# Calculated mean nearest-neighbour distance and effective hole mass of single layers that contain tellurium

Listed below are the mean nearest-neighbour distance and effective hole mass of 12 single layers that contain tellurium. All values were obtained from r2SCAN calculations in VASP 6.6.1.

\begin{tabular}{lrr}
\hline
crystal & mean nearest-neighbour distance (Å) & hole mass (mₑ) \\
\hline
BaIn2Te4 & 3.077 & 0.36 \\
ScBiSb2Te6 & 2.963 & 0.78 \\
In4TeSe2S & 2.635 & 0.28 \\
WMoTe2Se2 & 2.601 & 0.61 \\
W3MoTe2Se6 & 2.564 & 0.48 \\
Mo2TeSe3 & 2.563 & 0.64 \\
W2MoTe3Se2S & 2.553 & 0.50 \\
Ga4Te3Se3 & 2.517 & 0.21 \\
Al4Te2SeS & 2.505 & 0.23 \\
Al2TeS & 2.494 & 0.22 \\
Ga4TeSe2S & 2.444 & 0.23 \\
Ga3TeSeS & 2.431 & 2.36 \\
\hline
\end{tabular}

The largest mean nearest-neighbour distance in the table is found for BaIn2Te4, with 3.077 Å. The smallest mean nearest-neighbour distance is that of Ga3TeSeS, with 2.431 Å. In this set of crystals, the effective hole mass does not follow the mean nearest-neighbour distance in any clear way.